### Crystals of three elements: minimum direct gaps

The minimum direct gaps of 16 crystals of three elements in this table come from rSCAN calculations in VASP 6.6.1. The structures used here are PBEsol relaxations. The mean atomic mass is not a calculated result. It follows from the formula.

```
crystal	mean atomic mass (u)	minimum direct gap (eV)
SrSbBr (Fdd2)	96.4	0.32
AlGa5Sb6 (Cm)	92.2	0.57
GaInN2 (P6_3mc)	53.1	0.62
Al2SbP (P3m1)	51.7	0.65
InTlTe2 (I4/mcm)	143.6	0.73
InAlN2 (R3m)	42.5	0.93
FeAsS (P2_1/c)	54.3	1.06
ZnCd3Se4 (Cm)	89.8	1.18
AlGa2As3 (P3m1)	65.2	1.22
ZnGeN2 (R-3m)	41.5	1.53
VInO4 (I4_1/a)	38.3	2.06
ScAlN2 (R-3m)	25.0	3.04
HfTiO4 (C2/m)	48.4	3.39
Si3Ge3N8 (Pm)	29.6	3.87
SiGeO4 (P6_3mc)	27.5	4.74
RbC2N3 (Pbcm)	25.3	5.03
```

Of all crystals here, RbC2N3 has the largest minimum direct gap and SrSbBr the smallest. A smaller minimum direct gap is mostly found in crystals whose mean atomic mass is higher. An exception: ZnCd3Se4 has a higher mean atomic mass than Al2SbP (89.8 u against 51.7 u), while its minimum direct gap is larger (1.18 eV against 0.65 eV). The mean atomic mass barely separates ScAlN2 from RbC2N3 (25.0 u, 25.3 u). The minimum direct gap does: 3.04 eV for ScAlN2, 5.03 eV for RbC2N3. Mean minimum direct gap: 3.40 eV for the 3 crystals that contain oxygen, 1.60 eV for the rest.